These 10 crystals of space group Cm that contain sulfur are listed with their formation energy, band gap, volume per atom and density, which we calculated with PBE+D3 in SIESTA.

```
crystal        formation energy (eV/atom)  band gap (eV)  volume per atom (Å³)  density (g/cm³)
Mg3HgTeS3                         -1.0838            1.1                 25.72              4.0
Ga7InSe4S4                        -0.6712            0.9                 24.46              4.4
Sn4Se3S5                          -0.4700            0.8                 24.66              4.9
In3Sb3SeS8                        -0.5319            0.5                 24.09              4.8
Ga2In2Se3S                        -0.6060            0.4                 27.26              4.9
In3Sb3Te2SeS6                     -0.4467            0.3                 26.23              5.2
BiSbTe2S                          -0.2490            0.2                 31.21              6.6
Sb4SeS5                           -0.3231            0.2                 25.40              4.7
Cd3HgTeS3                         -0.5401            0.2                 27.59              5.7
Bi2Sb2Te4SeS                      -0.2505            0.2                 31.82              6.7
```

Crystals with a higher density tend to have a larger volume per atom as well, though not in every case. In3Sb3SeS8 breaks this: its density is higher than that of Mg3HgTeS3, 4.8 g/cm³ against 4.0 g/cm³, yet its volume per atom is smaller, 24.09 Å³ against 25.72 Å³. Write the mean atomic mass in u and the volume per atom in Å³. Their ratio, multiplied by 1.6605, is the density in g/cm³.